Here we turn to 11 point defects in crystals that contain nitrogen. Their maximum atomic spin moment and distance to the site's neighbours, as listed in the table, come from calculations with PBEsol performed in the unnamed code.

```
crystal     crystal structure                                                                defect  max. spin moment of an atom (μB)  mean distance to neighbours (Å)
MgSiN2                 Pna2_1                                                              12.5% Se                              0.07                           2.3799
ScN               zinc blende                                            Cd-doped, cell of 32 atoms                              0.11                           2.2497
MgGeN2                 Pna2_1                                            In-doped, cell of 32 atoms                              0.13                           2.1061
Ag3SeNO3                  R3c                                             P-doped, cell of 32 atoms                              0.16                           1.5840
AlN                  wurtzite  Ge-doped, +2.4% biaxial strain in the (0001) plane, cell of 48 atoms                              0.16                           2.2868
Mg2PN3                 Cmc2_1                                                              6.25% Sb                              0.18                           2.4082
SrN6                     Fddd                                             O-doped, cell of 42 atoms                              0.18                           1.3042
MgScGaSnN4                 Pm                                            Si-doped, cell of 32 atoms                              0.20                           2.5055
Y6AlInN8                 C2/m                                                               12.5% C                              0.41                           2.3645
Li2MnN2                 P-3m1                                                               6.25% C                              2.46                           1.9874
InN                  wurtzite                                                              6.25% Mn                              2.96                           1.9421
```

The largest distance to the site's neighbours in the table, 2.5055 Å, belongs to Si-doped MgScGaSnN4, whereas O-doped SrN6 has the smallest, 1.3042 Å. Ordering the crystals by maximum atomic spin moment does not bring any clear order into their values of distance to the site's neighbours. A mean distance to the site's neighbours of 2.3499 Å holds for the 4 crystals that contain magnesium, and one of 1.9598 Å for all other entries.